### Crystals of space group P4mm that contain ruthenium: lattice parameter a and formation energy

We ran r2SCAN calculations in VASP 6.6.1 on 9 crystals of space group P4mm that contain ruthenium, and the table shows the resulting lattice parameter a and formation energy.

| crystal | a (Å) | formation energy (eV/atom) |
|---|---|---|
| TiAlNiRu | 3.05 | -0.72 |
| Ta2CuRu | 3.21 | -0.14 |
| TiIr3Ru3Mo | 3.86 | -0.36 |
| Ti3TaNb4Ru8 | 3.06 | -0.49 |
| TaAlRhRu | 3.01 | -0.73 |
| Ru4SbP | 3.85 | -0.01 |
| TaAlNiRu | 3.02 | -0.48 |
| Ru4GeP | 3.79 | -0.11 |
| TiTaCo3Ru3 | 3.72 | -0.12 |

Ru4SbP shows the highest formation energy in this set, -0.01 eV/atom, and TaAlRhRu the lowest, -0.73 eV/atom. As a rule of thumb for this table, a larger lattice parameter a goes along with a higher formation energy, though not in every case. The tendency does not hold for TiIr3Ru3Mo and Ru4GeP. Although the lattice parameter a of TiIr3Ru3Mo is larger (3.86 Å against 3.79 Å), its formation energy is lower than that of Ru4GeP (-0.36 eV/atom against -0.11 eV/atom). The 3 crystals that contain aluminium have a mean formation energy of -0.64 eV/atom, while the others average -0.20 eV/atom.